Table of calculated band gaps: crystals that contain boron

The following table gives the band gaps of 8 crystals that contain boron, as calculated in GPAW 26.7.0 with HSE06@PBE. The structures used here come from an earlier relaxation with PBE+D3(BJ). The mean atomic mass in the table is not a result of the calculations. It follows directly from the formula.

\begin{tabular}{lrrr}
\hline
crystal & structure & mean atomic mass (u) & band gap (eV) \\
\hline
B2PN & P-6m2 & 16.7 & 0.759 \\
Al2InB3N6 & Amm2 & 23.8 & 2.981 \\
Al2B2AsN3 & Pmm2 & 24.1 & 1.613 \\
AlBP2 & Amm2 & 24.9 & 1.092 \\
Al2Ga3B3N8 & Pmm2 & 25.5 & 3.051 \\
AlGa2B3As3N3 & P-62m & 38.8 & 0.975 \\
AlB3As4 & Pmm2 & 44.9 & 0.648 \\
CaB2I8 & P-3m1 & 97.9 & 2.280 \\
\hline
\end{tabular}

No consistent pattern links the mean atomic mass to the band gap here. Of the crystals in the table, Al2Ga3B3N8 has the largest band gap, at 3.051 eV, and AlB3As4 has the smallest, at 0.648 eV.